### Maximum shift of a host atom and defect formation energy across point defects in crystals that contain selenium

This table gives calculated maximum shift of a host atom and defect formation energy for 10 point defects in crystals that contain selenium. The calculations used PET-OMat-S and were run in UPET.

| crystal | crystal structure | defect | max. shift of a host atom (Å) | defect formation energy (eV) |
|---|---|---|---|---|
| TiSeS | – | Se-on-S antisite, sheet, cell of 36 atoms | 0.0 | 0.303 |
| SnPb4TeSe4 | Cm | Sn-on-Se antisite (site 2 of 4), cell of 30 atoms | 0.1 | 2.462 |
| VCu3Se4 | P-43m | V vacancy, cell of 31 atoms | 0.1 | 4.550 |
| Pb4Se3S | Pmmm | Se-on-Pb antisite (site 3 of 3), cell of 32 atoms | 0.1 | 2.478 |
| Nb3ReSe8 | – | Se vacancy (site 2 of 4), sheet, cell of 35 atoms | 0.1 | 2.478 |
| Cd4TeSeS2 | Amm2 | S-on-Te antisite, cell of 32 atoms | 0.2 | -0.508 |
| NiAsSe | P2_13 | Se-on-Ni antisite, cell of 24 atoms | 0.2 | 2.089 |
| NaGaSe2 | I4/mcm | Ga vacancy, cell of 31 atoms | 0.3 | 4.130 |
| Cd2TeSe | P-4m2 | Te vacancy, cell of 31 atoms | 0.8 | 2.227 |
| TeSe5 | P1 | Se interstitial, cell of 31 atoms | 2.0 | 0.630 |

- The maximum shift of a host atom and the defect formation energy show no clear relation in this table.
- In the table, 4 crystals contain tellurium. Their mean maximum shift of a host atom is 0.8 Å, compared with 0.1 Å for the rest.
- The Se interstitial in TeSe5 has the largest maximum shift of a host atom in the table, at 2.0 Å. The Se-on-S antisite in TiSeS has the smallest maximum shift of a host atom, at 0.0 Å.

We consider neutral defects only. Atoms removed or added are exchanged with the pure elements.